The following table gives the density of states near the Fermi level and Fermi velocity of 12 crystals that contain gold. The values are results of PBEsol calculations carried out in FLEUR. The structures used here come from an earlier relaxation carried out with r2SCAN. Unlike the other quantities, the mean atomic mass requires no calculation beyond the formula.

| crystal | DOS within 0.2 eV of the Fermi level (states/eV per atom) | mean atomic mass (u) | mean Fermi velocity (×10⁵ m/s) |
|---|---|---|---|
| AuRh3 (Cmmm) | 1.70 | 126 | 3.085 |
| NiAuO2 (R-3m) | 0.54 | 72 | 2.729 |
| LiAuSn2 (P-3m1) | 0.36 | 110 | 9.613 |
| Na2AuSn (F-43m) | 0.35 | 90 | 7.473 |
| MnAu2Sn (Heusler) | 0.30 | 142 | 8.386 |
| Li2GaAu (F-43m) | 0.30 | 70 | 10.350 |
| InAu3 (Fm-3m) | 0.29 | 176 | 13.057 |
| AgAu3 (Cu3Au type) | 0.27 | 175 | 9.999 |
| Li2AuGe (F-43m) | 0.26 | 71 | 9.688 |
| Au3Sn (Fm-3m) | 0.20 | 177 | 11.438 |
| Ag2AuGe (F-43m) | 0.19 | 121 | 10.622 |
| Au3Si (Fm-3m) | 0.18 | 155 | 11.597 |

No crystal in the table exceeds InAu3 in Fermi velocity (13.057 ×10⁵ m/s), and none falls below NiAuO2 (2.729 ×10⁵ m/s). Sorting the table by Fermi velocity shows the density of states near the Fermi level decreasing for the most part. InAu3 and Ag2AuGe do not fit the pattern. With 13.057 ×10⁵ m/s, InAu3 has a higher Fermi velocity than Ag2AuGe with 10.622 ×10⁵ m/s, yet the density of states near the Fermi level of InAu3 (0.29 states/eV per atom) is higher than that of Ag2AuGe (0.19 states/eV per atom). Li2GaAu and Li2AuGe likewise depart from the tendency. With 10.350 ×10⁵ m/s against 9.688 ×10⁵ m/s, Li2GaAu has the higher Fermi velocity, but its density of states near the Fermi level (0.30 states/eV per atom) is higher than that of Li2AuGe (0.26 states/eV per atom).